### Computed effective electron mass, formation energy, mean nearest-neighbour distance and minimum direct gap of crystals that contain magnesium

We run r2SCAN calculations in VASP 6.6.1 on 10 crystals that contain magnesium and collect their effective electron mass, formation energy, mean nearest-neighbour distance and minimum direct gap in the table below.

\begin{tabular}{lrrrr}
\hline
crystal & electron mass (mₑ) & formation energy (eV/atom) & mean nearest-neighbour distance (Å) & minimum direct gap (eV) \\
\hline
MgCu2GeSe2S2 (C2) & 0.162 & -0.6587 & 2.322 & 0.80 \\
Mg3Cd3Te5Se (P3m1) & 0.173 & -0.8416 & 2.758 & 1.20 \\
Mg4TeSe3 (P3m1) & 0.218 & -1.3514 & 2.596 & 2.30 \\
Mg5Te2Se2S (Imm2) & 0.257 & -1.3120 & 2.597 & 2.63 \\
Mg5TeSeS3 (Imm2) & 0.275 & -1.4701 & 2.517 & 2.63 \\
Mg3ZnSn2O8 (R-3m) & 0.281 & -2.3066 & 2.004 & 1.90 \\
Mg2GeSn2O8 (C2/m) & 0.309 & -2.1400 & 1.940 & 2.52 \\
Mg4Cl5F3 (P-43m) & 0.379 & -2.3032 & 2.524 & 4.29 \\
MgZnSiO4 (C2/m) & 0.384 & -2.6059 & 1.770 & 4.08 \\
Mg6CdO7 (I4/mmm) & 0.461 & -2.7125 & 2.078 & 3.72 \\
\hline
\end{tabular}

The table shows a clear tendency. Crystals whose formation energy is higher mostly have an effective electron mass that is smaller. Mg5Te2Se2S breaks this: its formation energy is −1.3120 eV/atom against −1.3514 eV/atom for Mg4TeSe3, so it has the higher formation energy, yet its effective electron mass of 0.257 mₑ is larger than the 0.218 mₑ of Mg4TeSe3. The formation energy runs from −2.7125 eV/atom for Mg6CdO7 up to −0.6587 eV/atom for MgCu2GeSe2S2. Averaging the formation energy over the 5 crystals that contain selenium gives −1.1268 eV/atom. Over the remaining crystals it gives −2.4136 eV/atom.